Estimated Vickers hardness and formation energy for crystals with the zinc-blende structure: calculated values

The table below gives the estimated Vickers hardness and formation energy of 9 crystals with the zinc-blende structure, as calculated with PBE in GPAW.

```
crystal  estimated Vickers hardness (GPa)  formation energy (eV/atom)
InN                                  7.85                      0.1145
SiGe                                 8.33                      0.0322
GeSn                                 4.37                      0.0245
AlSb                                 4.39                     -0.1784
SiC                                 27.92                     -0.2443
GaAs                                 5.99                     -0.3488
BP                                  24.42                     -0.4267
AlAs                                 5.98                     -0.4859
AlP                                  7.07                     -0.6375
```

Of all crystals listed, InN has the highest formation energy, at 0.1145 eV/atom, and AlP the lowest, at -0.6375 eV/atom. Within this table, the estimated Vickers hardness gives no clear indication of the formation energy. When one element is exchanged for heavier members of the same group, as in AlP -0.6375 eV/atom, AlAs -0.4859 eV/atom, AlSb -0.1784 eV/atom, the formation energy rises at each step. The 3 crystals that contain aluminium have a mean formation energy of -0.4339 eV/atom, and the others one of -0.1414 eV/atom.